Below are 16 crystals of space group P3m1 with their elastic constant C13 and bulk modulus, as calculated using VASP with PBEsol.

```json
[
  {"crystal": "TiNbN", "C13 (GPa)": 125, "bulk modulus (GPa)": 228.92},
  {"crystal": "Mg2HgAs2", "C13 (GPa)": 36, "bulk modulus (GPa)": 58.51},
  {"crystal": "BeCd5Te4Se2", "C13 (GPa)": 32, "bulk modulus (GPa)": 46.31},
  {"crystal": "ZnHg2S3", "C13 (GPa)": 48, "bulk modulus (GPa)": 63.86},
  {"crystal": "CaAlAs", "C13 (GPa)": 31, "bulk modulus (GPa)": 48.81},
  {"crystal": "ScAlO3", "C13 (GPa)": 46, "bulk modulus (GPa)": 97.25},
  {"crystal": "MoSiC2", "C13 (GPa)": 152, "bulk modulus (GPa)": 229.59},
  {"crystal": "MgHgTeSe", "C13 (GPa)": 31, "bulk modulus (GPa)": 42.82},
  {"crystal": "Cd4TeSeS2", "C13 (GPa)": 38, "bulk modulus (GPa)": 52.07},
  {"crystal": "MgBeHg2Te4", "C13 (GPa)": 29, "bulk modulus (GPa)": 42.54},
  {"crystal": "Mg2ZnCdTe4", "C13 (GPa)": 27, "bulk modulus (GPa)": 40.03},
  {"crystal": "In3SbAs2", "C13 (GPa)": 29, "bulk modulus (GPa)": 50.03},
  {"crystal": "MgZn2TeSe2", "C13 (GPa)": 33, "bulk modulus (GPa)": 52.68},
  {"crystal": "Zn2Cd4Se3S3", "C13 (GPa)": 42, "bulk modulus (GPa)": 59.40},
  {"crystal": "MgCdHgS3", "C13 (GPa)": 42, "bulk modulus (GPa)": 59.72},
  {"crystal": "YGaO3", "C13 (GPa)": 66, "bulk modulus (GPa)": 97.97}
]
```

As a general tendency, a higher bulk modulus goes with a higher elastic constant C13 in this table. Compare In3SbAs2 with BeCd5Te4Se2. The bulk modulus of In3SbAs2 is higher (50.03 GPa against 46.31 GPa), yet its elastic constant C13 (29 GPa) is lower than that of BeCd5Te4Se2 (32 GPa). Splitting the table, the 6 crystals that contain tellurium average 46.08 GPa in bulk modulus, while the remaining ones average 99.41 GPa. The highest bulk modulus in the table belongs to MoSiC2 (229.59 GPa), the lowest to Mg2ZnCdTe4 (40.03 GPa).